# Results for point defects in crystals that contain barium: defect formation energy and maximum shift of a host atom

I've put the defect formation energy and maximum shift of a host atom of 11 point defects in crystals that contain barium into the table below. The figures come from SevenNet-0+D3(BJ) calculations run in SevenNet.

```
crystal     crystal structure                                               defect  defect formation energy (eV)  max. shift of a host atom (Å)
Ba2AlSbO6              P4/mmm  O vacancy (next to 1 Al and 1 Sb), cell of 29 atoms                           3.2                           0.31
Ba2Ta2O7                 Imma                    Cu interstitial, cell of 45 atoms                           3.3                           0.33
BaS                 rock salt                          S vacancy, cell of 31 atoms                           3.6                           0.13
BaSrTi2O6                 R3m            O vacancy (6-fold site), cell of 29 atoms                           5.1                           0.25
Ba3ZrTi2O9               Cmm2  O vacancy (next to 1 Ti and 1 Zr), cell of 29 atoms                           5.6                           0.16
BaSrHf2O6                Cmmm                    Sr interstitial, cell of 31 atoms                           5.8                           1.21
Ba2HfTiO6               Fm-3m                         Ba vacancy, cell of 29 atoms                           8.9                           0.08
Ba2TiSnO6               Fm-3m                         Ba vacancy, cell of 29 atoms                           9.0                           0.12
Ba2ZnGe2O7            P-42_1m                         Ba vacancy, cell of 23 atoms                           9.9                           0.39
BaZrO3                 I4/mcm                         Zr vacancy, cell of 29 atoms                          16.0                           0.17
Ba3SrTa2O9              P-3m1                         Ta vacancy, cell of 29 atoms                          16.8                           0.53
```

There is no obvious link between the defect formation energy and the maximum shift of a host atom here. If you take the 3 crystals that contain strontium, their mean maximum shift of a host atom comes to 0.66 Å, against 0.21 Å for the remainder. These are neutral defects, and the energies are for atoms swapped with the pure elements.